# Calculated effective electron mass, effective hole mass and formation energy of crystals of space group Cm

The table below lists the effective electron mass, effective hole mass and formation energy of 8 crystals of space group Cm, calculated with PBE in GPAW. Whereas the other quantities were calculated, the mean atomic mass is fixed by the chemical formula.

| crystal | electron mass (mₑ) | hole mass (mₑ) | mean atomic mass (u) | formation energy (eV/atom) |
|---|---|---|---|---|
| Zn2CdHgTe4 | 0.039 | 0.1 | 119.3 | -0.3794 |
| Al3Ga2Sb3As2 | 0.044 | 0.3 | 73.6 | -0.2490 |
| Mg2Cd3HgTe6 | 0.082 | 0.2 | 112.7 | -0.5521 |
| Zn6Te5S | 0.108 | 0.2 | 88.5 | -0.4920 |
| Zn5Cd3Se3S5 | 0.121 | 0.4 | 66.3 | -0.7040 |
| Sc2AlInN4 | 0.530 | 0.5 | 36.0 | -1.0611 |
| Cs2Na2Sb2O5 | 0.896 | 2.7 | 57.8 | -1.4615 |
| MgMnSe2 | 3.399 | 0.4 | 59.3 | -0.8033 |

As a general tendency, rather than a rule, the crystals with a larger effective electron mass are those with a lower formation energy. The tendency does not hold for Al3Ga2Sb3As2 and Zn2CdHgTe4. The effective electron mass is 0.044 mₑ for Al3Ga2Sb3As2 and 0.039 mₑ for Zn2CdHgTe4, but the formation energy of Al3Ga2Sb3As2, -0.2490 eV/atom, is higher than the -0.3794 eV/atom of Zn2CdHgTe4. Averaged over the 3 crystals that contain tellurium, the formation energy is -0.4745 eV/atom. For the others, the mean is -0.8558 eV/atom.

Whether each of these crystals can actually be prepared is not determined by calculations of this type, and several exist only on paper.